Results: formation energies for crystals that contain niobium

I ran PBE calculations in GPAW for 13 crystals that contain niobium and collected their formation energies in the table below. Unlike the other columns, the mean atomic mass follows directly from the formula.

<table>
<tr><th>crystal</th><th>mean atomic mass (u)</th><th>formation energy (eV/atom)</th></tr>
<tr><td>NbRe2 (I4/mmm)</td><td>155</td><td>-0.0236</td></tr>
<tr><td>Nb3W4 (Cm)</td><td>145</td><td>-0.0569</td></tr>
<tr><td>NbCdSb2 (P3m1)</td><td>112</td><td>0.3029</td></tr>
<tr><td>NbCrW2As2 (P4mm)</td><td>110</td><td>-0.0483</td></tr>
<tr><td>NbCrW2AsP (P4mm)</td><td>103</td><td>-0.1480</td></tr>
<tr><td>TaNbC (P3m1)</td><td>95</td><td>-0.6135</td></tr>
<tr><td>TaNbNi6 (P4/mmm)</td><td>78</td><td>-0.1837</td></tr>
<tr><td>NbGaGeC (P3m1)</td><td>62</td><td>0.2525</td></tr>
<tr><td>ZrNb4N5 (Immm)</td><td>53</td><td>-1.1619</td></tr>
<tr><td>ZrNb3N4 (Pm-3m)</td><td>53</td><td>-1.1828</td></tr>
<tr><td>TiNbAl2 (P3m1)</td><td>49</td><td>-0.0664</td></tr>
<tr><td>TiTaNb2O8 (Pm)</td><td>45</td><td>-2.6770</td></tr>
<tr><td>LaYNb2O8 (P2)</td><td>45</td><td>-3.1646</td></tr>
</table>

As a rule in this table, a higher mean atomic mass goes together with a higher formation energy. Nb3W4 and NbGaGeC go against this. Nb3W4 has the higher mean atomic mass of the two, 145 u compared with 62 u, but its formation energy, -0.0569 eV/atom, is lower than the 0.2525 eV/atom of NbGaGeC. The formation energy ranges from -3.1646 eV/atom for LaYNb2O8 to 0.3029 eV/atom for NbCdSb2.

I keep in mind that calculations like these say nothing about whether each crystal can be made, and some exist only on paper.